## Calculated electron affinity, minimum direct gap and ionisation energy for films that contain gallium

For 12 films that contain gallium, HSE06@PBE calculations in GPAW yield the electron affinity, minimum direct gap and ionisation energy shown in the table. These calculations use structures previously relaxed with PBEsol.

```
crystal          crystal structure    film  electron affinity (eV)  minimum direct gap (eV)  ionisation energy (eV)
Ga2O3(100)                    C2/m  11.9 Å                     4.4                     3.97                   8.388
AlGaO3(001)                   C2/m  16.7 Å                     4.3                     3.73                   8.006
Ga2InN3(100)                Cmc2_1   5.0 Å                     4.5                     2.24                   6.753
GaAgTeSe(010)                   Cc   4.3 Å                     3.4                     2.94                   6.309
AlGaInP3(010)                 Imm2   7.9 Å                     3.9                     2.35                   5.812
GaP(110)               zinc blende   9.6 Å                     4.2                     2.38                   5.753
GaInTeS(100)                Pmn2_1   4.1 Å                     4.6                     1.36                   5.651
AlGaAsP(010)                Pmc2_1  13.6 Å                     3.9                     1.94                   5.551
AlGa3SbAs3(010)                 Cm   4.1 Å                     3.4                     2.24                   5.543
Ga2AsP(100)                  P-4m2   5.9 Å                     4.7                     1.46                   5.484
AlGa2SbAs2(100)             Pmn2_1   8.2 Å                     3.8                     1.66                   5.257
GaSb(110)              zinc blende  17.3 Å                     3.8                     1.15                   4.710
```

At 3.97 eV, the minimum direct gap of Ga2O3(100) is the largest in the set. GaSb(110) has the smallest, 1.15 eV. A higher ionisation energy usually goes with a larger minimum direct gap in this set. One exception is Ga2InN3(100) compared with GaP(110). Its ionisation energy is higher (6.753 eV against 5.753 eV), while its minimum direct gap is smaller (2.24 eV against 2.38 eV). The mean minimum direct gap is 1.68 eV over the 3 crystals that contain antimony and 2.49 eV over the others.